I ran PBEsol calculations in Quantum ESPRESSO 7.5 for 9 point defects in crystals that contain oxygen. The table gives their maximum gap near the Fermi level and maximum atomic spin moment.

<table>
<tr><th>crystal</th><th>crystal structure</th><th>defect</th><th>max. gap near the Fermi level (eV)</th><th>max. spin moment of an atom (μB)</th></tr>
<tr><td>LiSiBO4</td><td>I-4</td><td>B-on-Si antisite, cell of 35 atoms</td><td>6.2</td><td>0.126</td></tr>
<tr><td>Al3GaO6</td><td>R3</td><td>Cd-doped, cell of 40 atoms</td><td>4.1</td><td>0.105</td></tr>
<tr><td>MgO</td><td>rock salt</td><td>far pair of N dopants, cell of 32 atoms</td><td>3.8</td><td>0.568</td></tr>
<tr><td>TiGeO4</td><td>I4_1/a</td><td>Ge vacancy, cell of 23 atoms</td><td>1.9</td><td>0.607</td></tr>
<tr><td>La3Al3N2O6</td><td>Cm</td><td>Al vacancy (4-fold site), cell of 27 atoms</td><td>1.8</td><td>0.792</td></tr>
<tr><td>Sc2SnPbO6</td><td>R3</td><td>Mn-doped, cell of 30 atoms</td><td>0.9</td><td>3.220</td></tr>
<tr><td>LaYAl2O6</td><td>R32</td><td>La vacancy, cell of 39 atoms</td><td>4.6</td><td>0.270</td></tr>
<tr><td>LiTi2InO6</td><td>R3</td><td>Sn-doped, cell of 40 atoms</td><td>2.9</td><td>0.079</td></tr>
<tr><td>Ta2O5</td><td>Cmmm</td><td>10% N</td><td>0.9</td><td>0.576</td></tr>
</table>

The largest maximum atomic spin moment belongs to Mn-doped Sc2SnPbO6, with 3.220 μB. The smallest belongs to Sn-doped LiTi2InO6, with 0.079 μB. Maximum atomic spin moment and maximum gap near the Fermi level mostly move in opposite directions. Where the maximum atomic spin moment is larger, the maximum gap near the Fermi level is usually smaller.

The La vacancy in LaYAl2O6 and Sn-doped LiTi2InO6 go against this. The La vacancy in LaYAl2O6 has the larger maximum atomic spin moment, 0.270 μB against 0.079 μB. Yet its maximum gap near the Fermi level is larger, 4.6 eV against 2.9 eV. With 0.568 μB and 0.576 μB, MgO (far pair of N dopants) and Ta2O5 with 10% N are close in maximum atomic spin moment. In maximum gap near the Fermi level they are not, at 3.8 eV against 0.9 eV.